# Calculated Fermi velocity and net spin moment per atom of crystals that contain ruthenium

The following 8 crystals that contain ruthenium are listed with their Fermi velocity and net spin moment per atom, as calculated with LDA in the program GPAW 26.7.0. The crystal structures had been relaxed with PBEsol before these calculations.

| crystal | structure | mean Fermi velocity (×10⁵ m/s) | net moment per atom (μB) |
|---|---|---|---|
| Co2Ru | CdI2 type | 3.284 | 0.8 |
| CoNiRu2 | P3m1 | 3.040 | 0.4 |
| Co2CuRu | C2/m | 2.111 | 0.4 |
| GaRu3 | Fm-3m | 2.049 | 0.3 |
| AlRu3 | Fm-3m | 1.850 | 0.2 |
| NiPt2Ru | Heusler | 2.524 | 0.4 |
| Co2NiRu | P4/mmm | 2.823 | 0.7 |
| NiAg2Ru | Heusler | 2.569 | 0.6 |

Among these crystals, the net spin moment per atom is largest for Co2Ru and smallest for AlRu3, at 0.8 μB and 0.2 μB respectively. Crystals with a higher Fermi velocity tend to have a larger net spin moment per atom as well.

CoNiRu2 and NiAg2Ru go against this tendency. The Fermi velocity of CoNiRu2 is higher (3.040 ×10⁵ m/s against 2.569 ×10⁵ m/s), while its net spin moment per atom is smaller: 0.4 μB against 0.6 μB. On average, the net spin moment per atom is 0.6 μB for the 4 crystals that contain cobalt and 0.4 μB for the rest.